**Calculated density, band gap and volume per atom for crystals of three elements**

The table below lists the density, band gap and volume per atom of 6 crystals of three elements, calculated with PBE+D4 in VASP.

| crystal | structure | density (g/cm³) | band gap (eV) | volume per atom (Å³) |
|---|---|---|---|---|
| ZnCdSe2 | R3m | 5.4 | 0.7 | 25.628 |
| AlGa2N3 | P3m1 | 5.2 | 2.3 | 11.072 |
| AlGa2Sb3 | P3m1 | 5.1 | 0.3 | 28.759 |
| GaAlN2 | Pmc2_1 | 4.8 | 3.1 | 10.885 |
| Al2AsP | R3m | 3.1 | 1.3 | 21.456 |
| Li6Br3N | Fm-3m | 2.8 | 2.3 | 17.640 |

The smallest band gap belongs to AlGa2Sb3, at 0.3 eV. The largest belongs to GaAlN2, at 3.1 eV. On the whole, the band gap tends to be smaller where the volume per atom is larger. On average, the band gap is 2.6 eV for the 3 crystals that contain nitrogen and 0.8 eV for the remaining ones. Band gaps calculated with PBE+D4 are usually smaller than measured ones.